This table gives transverse speed of sound and Young's modulus for 13 crystals that contain calcium. Calculations done in the unnamed plane-wave code at the PBE level.

| crystal | structure | transverse speed of sound (km/s) | Young's modulus (GPa) |
|---|---|---|---|
| CaEu | WC type | 1.5 | 20.82 |
| Cs4RbCa2As3 | I4/mmm | 1.6 | 25.18 |
| CaMg2AsN | C2/m | 3.0 | 63.48 |
| CaWO4 | I4_1/amd | 2.2 | 66.31 |
| BaCa3Zn2N4 | Amm2 | 2.7 | 77.19 |
| Ca2Be4AsP3 | Cm | 4.4 | 136.12 |
| SrCaTi2O6 | Pmm2 | 3.7 | 147.40 |
| CaMgHf2P4 | P4/mmm | 3.2 | 149.73 |
| SrCaSn2O6 | Pmm2 | 3.4 | 165.10 |
| CaRuO3 | cubic perovskite | 3.6 | 176.30 |
| SrCaTa2O6 | P4/mmm | 3.0 | 181.04 |
| CaHf2PbO6 | P4/mmm | 3.2 | 209.33 |
| SrCaSn2O6 | P4/mmm | 3.9 | 210.38 |

Crystals with a higher Young's modulus mostly have a higher transverse speed of sound too. Not without exceptions. Not all pairs follow. For CaHf2PbO6, Young's modulus is 209.33 GPa and transverse speed of sound is 3.2 km/s. For Ca2Be4AsP3, Young's modulus is 136.12 GPa and transverse speed of sound is 4.4 km/s. So the higher Young's modulus comes with the lower transverse speed of sound here. The 7 crystals that contain oxygen average 165.12 GPa in Young's modulus. The others average 78.75 GPa. For Young's modulus, SrCaSn2O6 (P4/mmm) is at the top with 210.38 GPa and CaEu at the bottom with 20.82 GPa.